The density of states near the Fermi level, density and mean nearest-neighbour distance of 7 crystals of two elements in this table come from r2SCAN+rVV10 calculations in the unnamed plane-wave code. The atomic mass column is taken from the chemical formula alone.

```
crystal	structure	mean atomic mass (u)	DOS within 0.2 eV of the Fermi level (states/eV per atom)	density (g/cm³)	mean nearest-neighbour distance (Å)
Si5C	I-4m2	25.4	0.035	2.571	2.1644
MoSi2	Cmcm	50.7	0.348	6.244	2.5756
TiN	rock salt	30.9	0.405	5.450	2.1124
VO	Pm-3m	33.5	0.549	5.690	1.9422
Cu4Mo	I4/m	70.0	0.777	9.485	2.4777
LaAg	CsCl type	123.4	0.860	7.525	3.2825
Nb8In	I4/mmm	95.3	0.976	8.656	2.8334
```

LaAg has the largest mean nearest-neighbour distance in the table, 3.2825 Å, and VO the smallest, 1.9422 Å. Where the mean nearest-neighbour distance is larger, the mean atomic mass is usually higher too. An exception: Si5C has a larger mean nearest-neighbour distance than VO (2.1644 Å against 1.9422 Å), while its mean atomic mass is lower (25.4 u against 33.5 u).